Computed band gap, mean nearest-neighbour distance and density across crystals of space group C2 that contain sulfur

We report the band gap, mean nearest-neighbour distance and density of 16 crystals of space group C2 that contain sulfur. The values were obtained from PBEsol calculations in VASP 6.6.1. The column for mean atomic mass is derived from the formula, not from the calculations.

| crystal | band gap (eV) | mean atomic mass (u) | mean nearest-neighbour distance (Å) | density (g/cm³) |
|---|---|---|---|---|
| Sn4Pb6Te6Se3S | 0.00 | 137.63 | 3.0404 | 7.556 |
| Ag4SiGePb2S8 | 0.00 | 75.19 | 2.3199 | 5.391 |
| HfSn3Se2S6 | 0.21 | 73.74 | 2.5547 | 5.151 |
| Ga2Ag2SeS3 | 0.77 | 66.29 | 2.3560 | 5.073 |
| In4Cu3AgS8 | 0.00 | 63.39 | 2.3295 | 4.891 |
| Zr2HfTiS2O6 | 1.31 | 47.41 | 2.0204 | 4.831 |
| Zr2HfTiS4O4 | 0.56 | 50.09 | 2.0937 | 4.738 |
| Ga3In5S8 | 0.32 | 64.98 | 2.5187 | 4.695 |
| Pb2P2S7 | 1.60 | 63.71 | 2.1860 | 4.433 |
| MgZn2Cd3S6 | 1.59 | 57.05 | 2.4094 | 4.221 |
| ZrSnSe2S2 | 0.93 | 72.00 | 2.4526 | 4.088 |
| AlGa3Cd2S8 | 2.29 | 51.25 | 2.3106 | 3.849 |
| NaAl2Ag3B2S8 | 2.12 | 42.42 | 2.1246 | 3.809 |
| GeSn3S8 | 1.88 | 57.10 | 2.3311 | 3.569 |
| MgAl2Se2S2 | 2.83 | 42.90 | 2.3310 | 3.058 |
| Li4SiCS6 | 1.09 | 21.68 | 2.0682 | 1.961 |

There is a tendency for the band gap to be smaller where the density is higher. A departure from this pattern appears for AlGa3Cd2S8 and Li4SiCS6. The density is higher for AlGa3Cd2S8 (3.849 g/cm³) than for Li4SiCS6 (1.961 g/cm³), yet the band gap is larger for AlGa3Cd2S8 (2.29 eV) than for Li4SiCS6 (1.09 eV).